In this experiment 14 crystals of space group Imm2 were calculated with GFN1-xTB in tblite 0.8.0, and their minimum optical phonon frequency, density, mean nearest-neighbour distance and maximum zone-centre phonon frequency without LO shift are set out below.

| crystal | min. optical phonon at Γ (cm⁻¹) | density (g/cm³) | mean nearest-neighbour distance (Å) | max. phonon at Γ, no LO shift (cm⁻¹) |
|---|---|---|---|---|
| B5P3N2 | 234.63 | 3.12 | 1.726 | 919.90 |
| Si4Ge3C3 | -811.33 | 3.77 | 2.122 | 628.27 |
| Si8GeC | 81.79 | 2.62 | 2.308 | 492.42 |
| Si4GeSn | 52.39 | 3.52 | 2.455 | 458.75 |
| Al7As2P3N2 | 47.18 | 2.95 | 2.252 | 438.23 |
| W3MoSe2S6 | 23.69 | 7.86 | 2.434 | 428.95 |
| Al4GaP5 | 82.04 | 2.55 | 2.404 | 399.91 |
| Al2GaAs2P | 68.16 | 3.82 | 2.395 | 399.34 |
| Al3In2P5 | 56.95 | 3.32 | 2.421 | 391.91 |
| In7As2P5 | 21.26 | 4.87 | 2.586 | 349.94 |
| Si5Ge7Sn2 | 20.93 | 4.32 | 2.466 | 349.00 |
| In5SbAs2P2 | -25.86 | 5.30 | 2.615 | 332.39 |
| AlGa4As5 | 51.20 | 4.80 | 2.466 | 325.27 |
| AlGa2As3 | 60.41 | 4.67 | 2.444 | 325.02 |

The mean nearest-neighbour distance ranges from 1.726 Å for B5P3N2 to 2.615 Å for In5SbAs2P2. On the whole, the maximum zone-centre phonon frequency without LO shift is lower where the mean nearest-neighbour distance is larger. Si4GeSn and Al2GaAs2P do not fit the pattern. With 2.455 Å, Si4GeSn has a larger mean nearest-neighbour distance than Al2GaAs2P with 2.395 Å, yet the maximum zone-centre phonon frequency without LO shift of Si4GeSn (458.75 cm⁻¹) is higher than that of Al2GaAs2P (399.34 cm⁻¹). A further exception is In7As2P5: its mean nearest-neighbour distance of 2.586 Å is larger than the 2.444 Å of AlGa2As3, yet its maximum zone-centre phonon frequency without LO shift of 349.94 cm⁻¹ is higher than the 325.02 cm⁻¹ of AlGa2As3. Any negative phonon frequency in the table is to be read as an imaginary frequency. It indicates that the structure is unstable in this form.